### Effective electron mass and band gap computed for crystals of space group Amm2

For 12 crystals of space group Amm2 I have put together the effective electron mass and band gap below. None of these numbers are measured. They come from GLLB-SC calculations run in GPAW. The structures were not relaxed with the same method. That step had been done with r2SCAN beforehand. I should add that the mean atomic mass was not calculated in the runs. You get it from the formula alone.

| crystal | electron mass (mₑ) | mean atomic mass (u) | band gap (eV) |
|---|---|---|---|
| ZrPN3 | 0.60 | 32.84 | 2.125 |
| Sr2HfTiO6 | 2.52 | 49.76 | 4.906 |
| AlGaIn2AsP3 | 0.13 | 61.77 | 1.518 |
| PbZrO3 | 0.40 | 69.28 | 4.791 |
| Si22SnC | 0.28 | 31.19 | 0.729 |
| Li5PS4Cl2 | 1.21 | 22.07 | 4.731 |
| Hf2SnPbO6 | 0.39 | 77.89 | 4.158 |
| KHf2AsO6 | 1.98 | 56.70 | 6.088 |
| HfPN3 | 0.54 | 50.30 | 2.416 |
| ZnCd3Te3Se | 0.09 | 108.05 | 1.266 |
| KScHf2O6 | 1.88 | 53.70 | 6.384 |
| HfPbO3 | 0.38 | 86.74 | 4.794 |

- Of the crystals in the table, Sr2HfTiO6 has the largest effective electron mass (2.52 mₑ) and ZnCd3Te3Se the smallest effective electron mass (0.09 mₑ).
- On the whole, the band gap goes up with the effective electron mass: where the effective electron mass is larger, the band gap is mostly larger too.
- Compare ZrPN3 with HfPbO3: the effective electron mass is 0.60 mₑ for ZrPN3 and 0.38 mₑ for HfPbO3, so ZrPN3 has the larger effective electron mass. Even so, its band gap of 2.125 eV is smaller than the 4.794 eV of HfPbO3.
- Likewise, Sr2HfTiO6 has a larger effective electron mass than KScHf2O6 (2.52 mₑ and 1.88 mₑ), but the band gap of Sr2HfTiO6 is smaller than that of KScHf2O6, with 4.906 eV against 6.384 eV.
- The 6 crystals that contain hafnium have a mean effective electron mass of 1.28 mₑ, the others one of 0.45 mₑ.